Calculated formation energy and Poisson's ratio of 11 crystals that contain tantalum are collected in the table. All values were obtained with PET-MAD-S 1.6 in UPET.

```
crystal      structure  formation energy (eV/atom)  Poisson's ratio
Ta2Mo             Fmmm                     −0.0614           0.3340
Ta2Si3Ge          Amm2                     −0.2868           0.1648
TaVAl6          P4/mmm                     −0.3510           0.1831
TaNbPd2           Pmma                     −0.3580           0.3875
HfTa3Si2Ge2         Pm                     −0.3974           0.2963
Ti4TaW3C4           Cm                     −0.5707           0.3082
TaWMo2N4          Pmm2                     −0.5931           0.2992
HfTa2MoC4          R3m                     −0.6468           0.2568
TaWMoN3           Amm2                     −0.6539           0.2915
TaNbAs2             Pc                     −0.7080           0.2561
Hf2TaNbN4         P3m1                     −1.6099           0.2031
```

The Poisson's ratio spans from 0.1648 for Ta2Si3Ge to 0.3875 for TaNbPd2. No systematic trend connects the Poisson's ratio with the formation energy in the table.